The table lists the refractive index at 193 nm and reflectance at 589 nm of 8 crystals that contain magnesium. All values come from calculations with r2SCAN (shifted to the evGW@r2SCAN gap) in VASP 6.6.1.

```
crystal     structure  refractive index at 193 nm  reflectance at 589 nm (%)
Mg3ZnS4         P-43m                        2.68                       10.8
MgGeP2          I-42d                        1.98                       27.3
Mg3ZnSe2S2       Cmm2                        2.81                       11.9
MgBeGe2P4         I-4                        2.01                       28.5
Mg3ZnSe2S2         Pm                        2.79                       11.9
Mg3ZnSe4        P-43m                        3.06                       12.9
Mg3BeGe4P8         C2                        2.20                       27.0
MgBe3Ge4P8         C2                        2.12                       28.6
```

As a rule, the refractive index at 193 nm is lower where the reflectance at 589 nm is higher, with some exceptions. One exception involves Mg3ZnSe4 and Mg3ZnS4. The reflectance at 589 nm of Mg3ZnSe4 (12.9 %) exceeds that of Mg3ZnS4 (10.8 %), while its refractive index at 193 nm (3.06) is higher than that of Mg3ZnS4 (2.68). The mean refractive index at 193 nm is 2.08 for the 4 crystals that contain germanium and 2.83 for all other entries. No crystal here exceeds Mg3ZnSe4 in refractive index at 193 nm (3.06), and none falls below MgGeP2 (1.98).